## Crystals that contain carbon compared by mean nearest-neighbour distance and Poisson's ratio

Below are 15 crystals that contain carbon. For each, mean nearest-neighbour distance and Poisson's ratio were computed with r2SCAN in VASP 6.6.1.

```
crystal            mean nearest-neighbour distance (Å)  Poisson's ratio
Al4SeCN2 (I-42m)                                  2.00           0.2376
SiC (zinc blende)                                 1.89           0.1538
Y2C3N6 (C2/m)                                     1.43           0.3138
Ti3SnC (Pm-3m)                                    2.29           0.4382
YScC3N6 (Cm)                                      1.41           0.3105
Zr2CO (P4/mmm)                                    2.32           0.2489
NbV3C4 (Pm-3m)                                    2.13           0.2109
ZrTaC2 (R-3m)                                     2.27           0.2053
SiC (R-3m)                                        1.76           0.1637
Al4CSN2 (I-42m)                                   1.97           0.2407
TaC (zinc blende)                                 2.09           0.3286
Hf3VC4 (Pm-3m)                                    2.27           0.1971
SiC3 (P-4m2)                                      1.69           0.1348
Sc3SnC (Pm-3m)                                    2.45           0.1844
Si7C (Amm2)                                       2.14           0.2117
```

- The Poisson's ratio ranges from 0.1348 for SiC3 to 0.4382 for Ti3SnC.
- Across these rows, Poisson's ratio and mean nearest-neighbour distance vary without a clear pattern.
- Split the table. The 4 crystals that contain silicon average 0.1660 in Poisson's ratio, the remaining ones 0.2651.

These calculations do not show whether all of these crystals can be made. Some exist only on paper.